Calculated mean nearest-neighbour distance, formation energy and density of crystals that contain gallium

For 16 crystals that contain gallium, mean nearest-neighbour distance, formation energy and density were computed at the PBEsol level using VASP 6.6.1 and are summarized in the table. Such calculations give no indication of whether every crystal here can be made. Some are hypothetical.

| crystal | mean nearest-neighbour distance (Å) | formation energy (eV/atom) | density (g/cm³) |
|---|---|---|---|
| Na3Sc3Ga2N6 (P-6) | 2.01 | -0.610 | 3.85 |
| Al2GaSb2As5 (Cm) | 2.51 | -0.063 | 4.95 |
| AlGaAg2Se2S2 (C2) | 2.36 | -0.561 | 4.96 |
| Al4GaAs2P3 (P1) | 2.38 | -0.482 | 3.27 |
| Ga5SbAs4 (R3m) | 2.47 | -0.252 | 5.36 |
| AlGaSbP (Cm) | 2.43 | -0.240 | 4.26 |
| AlGa2InSe6 (R3) | 2.55 | -0.514 | 5.69 |
| AlGa3Bi3As (Pmm2) | 2.65 | -0.005 | 6.65 |
| Al2GaCu3O6 (C2/m) | 1.87 | -1.901 | 5.53 |
| AlGa2InAs2P2 (Pm) | 2.42 | -0.323 | 4.50 |
| Ba2TaGaO6 (P4/mmm) | 2.14 | -2.801 | 7.79 |
| Al2GaInSb2P2 (Cm) | 2.50 | -0.173 | 4.42 |
| Al5Ga2In3As10 (Pm) | 2.48 | -0.321 | 4.66 |
| Ga2In5As6P (R3m) | 2.54 | -0.208 | 5.40 |
| GaIn4Sb4As (Cm) | 2.68 | -0.098 | 5.67 |
| ScGa2InN4 (P3m1) | 2.00 | -0.683 | 5.63 |

AlGa3Bi3As has the highest formation energy in the table (-0.005 eV/atom), and Ba2TaGaO6 has the lowest formation energy (-2.801 eV/atom). A higher formation energy is mostly accompanied by a larger mean nearest-neighbour distance.

AlGaSbP deviates from this trend: its formation energy (-0.240 eV/atom) exceeds that of AlGa2InSe6 (-0.514 eV/atom), yet its mean nearest-neighbour distance (2.43 Å) is smaller than that of AlGa2InSe6 (2.55 Å). The formation energy averages -0.219 eV/atom over the 8 entries that contain arsenic and -0.935 eV/atom over all other entries.